Crystals of 5 elements, calculated mean nearest-neighbour distance, band gap and density

The table lists the mean nearest-neighbour distance, band gap and density of 17 crystals of 5 elements, calculated with PBE in VASP. The column of mean atomic mass depends only on the formula of each crystal, not on the calculations.

| crystal | structure | mean nearest-neighbour distance (Å) | band gap (eV) | density (g/cm³) | mean atomic mass (u) |
|---|---|---|---|---|---|
| K3CrAgSeO8 | P3m1 | 1.9469 | 2.4 | 3.370 | 35 |
| NaSr2LaTi4O12 | P-42m | 2.0916 | 1.8 | 4.977 | 36 |
| Mg2Zn2GeSn3O12 | R3 | 2.0179 | 1.9 | 5.827 | 40 |
| BaSrZrTiO6 | Pmmm | 2.1831 | 2.3 | 5.570 | 46 |
| SrLaNbZnO6 | F-43m | 2.1564 | 2.6 | 6.100 | 48 |
| BaSrHfSnO6 | R-3m | 2.2430 | 2.7 | 7.147 | 62 |
| Al2Ga3SbAs3P | Cm | 2.4669 | 0.5 | 4.383 | 64 |
| K2Na2Pb2P3N | Fmm2 | 2.6316 | 0.0 | 3.614 | 65 |
| Ba4ZrHf3S2O10 | P4mm | 2.3146 | 2.3 | 7.004 | 70 |
| NbVW2Si4Ge4 | Pmma | 2.6349 | 0.0 | 8.644 | 76 |
| Bi2Sb2PClO4 | Cm | 2.3075 | 1.1 | 6.975 | 79 |
| Zn3Cd3Te2Se2S2 | Pm | 2.5072 | 0.5 | 5.141 | 84 |
| AlGaIn2Sb2As2 | Cm | 2.6045 | 0.0 | 5.012 | 90 |
| CsRbCa2Y2Te6 | C2/m | 3.1465 | 1.4 | 4.146 | 103 |
| AlGa4In2AuSb8 | Cm | 2.7122 | 0.0 | 5.603 | 107 |
| GePbSb2TeSe4 | Cm | 2.7062 | 0.2 | 5.850 | 107 |
| Cu2AgAuPd2Sn2 | Pm | 2.7592 | 0.0 | 10.815 | 110 |

A higher mean atomic mass tends to accompany a larger mean nearest-neighbour distance, though not in every case. Contrary to this tendency, the mean nearest-neighbour distance of Bi2Sb2PClO4 (2.3075 Å) is smaller than that of K2Na2Pb2P3N (2.6316 Å), even though the mean atomic mass of Bi2Sb2PClO4 (79 u) is higher than that of K2Na2Pb2P3N (65 u). Another exception concerns Zn3Cd3Te2Se2S2 and NbVW2Si4Ge4. The mean atomic mass of Zn3Cd3Te2Se2S2, 84 u, is higher than that of NbVW2Si4Ge4, 76 u, yet the mean nearest-neighbour distance of Zn3Cd3Te2Se2S2, 2.5072 Å, is smaller than that of NbVW2Si4Ge4, 2.6349 Å.

PBE usually gives volumes slightly larger than measured ones, and densities correspondingly slightly too low. It cannot be inferred from these calculations that all of the crystals are obtainable in practice, and some have so far been proposed only theoretically.